### Electron affinity, ionisation energy and minimum direct gap for a set of films with (001) faces that contain silicon

This table lists 8 films with (001) faces that contain silicon with their electron affinity, ionisation energy and minimum direct gap. All values were calculated with HSE06@PBE in GPAW. Before these calculations, the crystal structures had been relaxed with PBEsol.

```
crystal         crystal structure                    film  electron affinity (eV)  ionisation energy (eV)  minimum direct gap (eV)
BaSiN2(001)                  Cmce                   3.8 Å                     1.3                    3.66                     2.40
Hf3Si2O10(001)                  –  8 Å, Si at the surface                     3.3                    8.57                     5.34
SiGe4(001)                   C2/m         8.5 Å, H-capped                     3.2                    5.21                     2.18
MgSiO3(001)                  C2/c                   9.8 Å                     2.7                    7.53                     5.03
Al2Si2O7(001)                C2/c                  13.2 Å                     1.6                    8.25                     6.62
Si(001)                      C2/m         7.9 Å, H-capped                     3.6                    5.36                     1.97
SiGe(001)                    C2/m         6.7 Å, H-capped                     3.2                    5.39                     2.30
SiGeO4(001)                  P2_1                  14.0 Å                     4.9                    9.48                     4.60
```

As a tendency, minimum direct gap and ionisation energy rise together. Entries with a larger minimum direct gap generally show a higher ionisation energy. One exception is BaSiN2(001): its minimum direct gap is larger than that of Si(001) (2.40 eV against 1.97 eV), yet its ionisation energy is lower, at 3.66 eV against 5.36 eV. Of all entries, Al2Si2O7(001) has the largest minimum direct gap (6.62 eV) and Si(001) the smallest (1.97 eV). A mean minimum direct gap of 5.40 eV is found for the 4 crystals that contain oxygen, and one of 2.21 eV for all others.